Crystals that contain phosphorus: calculated densities of states near the Fermi level

For 11 crystals that contain phosphorus I calculated the densities of states near the Fermi level with LDA, using Elk. The results are in the table. All structures had been relaxed with r2SCAN first, and the calculations here were done on those. I took the mean atomic mass directly from the formula, as it did not come out of the calculations.

| crystal | structure | DOS within 0.2 eV of the Fermi level (states/eV per atom) | mean atomic mass (u) |
|---|---|---|---|
| LiCu2P2 | I4/mmm | 0.19 | 39.2 |
| Sr2Ti2P2OF2 | I4/mmm | 0.43 | 43.0 |
| CaCuP | P6_3/mmc | 0.16 | 44.9 |
| Zn3P2 | P-3m1 | 0.21 | 51.6 |
| NbP | rock salt | 0.76 | 61.9 |
| NaTaP2 | R-3m | 0.33 | 66.5 |
| Cu3PSe4 | P-43m | 0.36 | 67.2 |
| TaNbP2 | R-3m | 0.75 | 84.0 |
| Ga4Sb3P | P-43m | 0.04 | 84.4 |
| CdPbP2 | P-4m2 | 0.12 | 95.4 |
| TaP | P-62m | 0.41 | 106.0 |

The density of states near the Fermi level ranged from 0.04 states/eV per atom for Ga4Sb3P up to 0.76 states/eV per atom for NbP. The mean atomic mass did not follow the density of states near the Fermi level in any clear way here. The 3 crystals that contain tantalum had a mean density of states near the Fermi level of 0.50 states/eV per atom, against 0.28 states/eV per atom for the rest.